### Crystals with the rock-salt structure that contain chlorine: minimum direct gaps

The table lists the minimum direct gaps of 7 crystals with the rock-salt structure that contain chlorine, calculated with G0W0@PBEsol in VASP 6.6.1. Relaxation of the structures was done first, with PBEsol. The formula alone determines the mean atomic mass given in the table.

| crystal | minimum direct gap (eV) | mean atomic mass (u) |
|---|---|---|
| LiCl | 9.1 | 21 |
| KCl | 8.1 | 37 |
| NaCl | 8.0 | 29 |
| RbCl | 7.8 | 60 |
| CsCl | 7.7 | 84 |
| TlCl | 3.4 | 120 |
| CuCl | 2.9 | 49 |

Minimum direct gap ranges from 2.9 eV for CuCl to 9.1 eV for LiCl. On the whole, as mean atomic mass rises, minimum direct gap falls, with some departures. An exception: CsCl, with mean atomic mass 84 u, has a minimum direct gap of 7.7 eV, while CuCl, with mean atomic mass 49 u, has 2.9 eV. So CsCl has the higher mean atomic mass, but its minimum direct gap is larger. Going down the group gives no monotonic change in minimum direct gap: LiCl 9.1 eV, NaCl 8.0 eV, KCl 8.1 eV, RbCl 7.8 eV, CsCl 7.7 eV.